Table of minimum direct gaps for crystals of space group P6_3

Listed below are 6 crystals of space group P6_3. Their minimum direct gaps were calculated in ABINIT with PBEsol. The mean atomic mass is not calculated but taken from the formula.

```
crystal  mean atomic mass (u)  minimum direct gap (eV)
KAlSiO4                    23                     4.61
LiIO3                      36                     3.45
LuH3O3                     32                     3.82
KGaGeO4                    35                     3.34
LiSe3I                     74                     1.41
KGaSiO4                    29                     4.12
```

Mostly, a crystal with a larger minimum direct gap has a lower mean atomic mass. LiIO3 and KGaGeO4 go against this. LiIO3 has the larger minimum direct gap (3.45 eV against 3.34 eV) but a higher mean atomic mass (36 u against 35 u). For the 3 crystals that contain potassium, the mean minimum direct gap is 4.02 eV, compared with 2.89 eV for the rest. KAlSiO4 tops the table in minimum direct gap with 4.61 eV, and LiSe3I comes last with 1.41 eV.